The following table gives the energy above the bulk and band gap for 13 sheets that contain indium. These values come from PBE+D3(BJ) calculations carried out in VASP.

| crystal | form | energy above the bulk (J/m²) | band gap (eV) |
|---|---|---|---|
| In2Te5 | single layer | 0.4 | 1.069 |
| NbInP2Br2 | 2 layers | 0.3 | 0.265 |
| TaInSe2S2 | single layer | 0.4 | 0.287 |
| In2Sb2Te3S3 | 2 layers | 0.4 | 0.209 |
| Ga2InSe2S | 2 layers | 0.3 | 1.432 |
| GaIn5Se5S | single layer | 0.3 | 1.659 |
| AlGaIn2Se6 | 2 layers | 0.3 | 1.075 |
| In3Te4 | 2 layers | 0.5 | 0.000 |
| InP | 2 layers | 0.9 | 0.000 |
| Ga3InSe2S2 | single layer | 0.3 | 1.984 |
| InAgI4 | 3 layers | 0.3 | 0.551 |
| MgIn2Se4 | single layer | 0.3 | 0.832 |
| ZnIn2S4 | single layer | 0.6 | 0.000 |

A larger band gap is, in most cases, accompanied by a lower energy above the bulk. Compared with NbInP2Br2, In2Te5 has a larger band gap (1.069 eV against 0.265 eV) but a higher energy above the bulk (0.4 J/m² against 0.3 J/m²), contrary to the trend. The 4 crystals that contain gallium have a mean band gap of 1.538 eV, compared with 0.357 eV for the others.